# Change in volume per atom and distance to the site's neighbours for a set of point defects in crystals that contain platinum

For 11 point defects in crystals that contain platinum, we calculated the change in volume per atom and distance to the site's neighbours with PET-MAD-S 1.6 as implemented in UPET.

| crystal | crystal structure | defect | change in volume (%) | mean distance to neighbours (Å) |
|---|---|---|---|---|
| PtSi | Pnma | 12.5% Al | 0.2 | 2.644 |
| PtIrSiGe | Pm | 12.5% Al | 0.3 | 2.641 |
| LaInPtSi2 | Pmm2 | 12.5% Ge | 0.9 | 2.688 |
| TiAl6Pt2 | I4/mmm | Cd-doped, cell of 36 atoms | 1.0 | 2.665 |
| Pt3IrMo4 | Pmm2 | 12.5% Ta | 1.0 | 2.789 |
| Al4CuPt3 | R3 | Au-doped, cell of 32 atoms | 1.1 | 2.656 |
| PtN2 | Pa-3 | Pb-doped, cell of 48 atoms | 2.0 | 2.238 |
| Ni6Pt2Si7Ge | Pm | 8.33% Al | 2.1 | 2.586 |
| Ti2Al2Cu2PtIr | P-4m2 | Pb-doped, cell of 32 atoms | 2.4 | 2.818 |
| Al4Ni3Pt | P4/mmm | 8.33% Ag | 2.5 | 2.589 |
| PdPtSiGe | Pmn2_1 | 12.5% Bi | 3.4 | 2.835 |

For these crystals, knowing the change in volume per atom says little about the distance to the site's neighbours. The distance to the site's neighbours is largest for PdPtSiGe with 12.5% Bi and smallest for Pb-doped PtN2.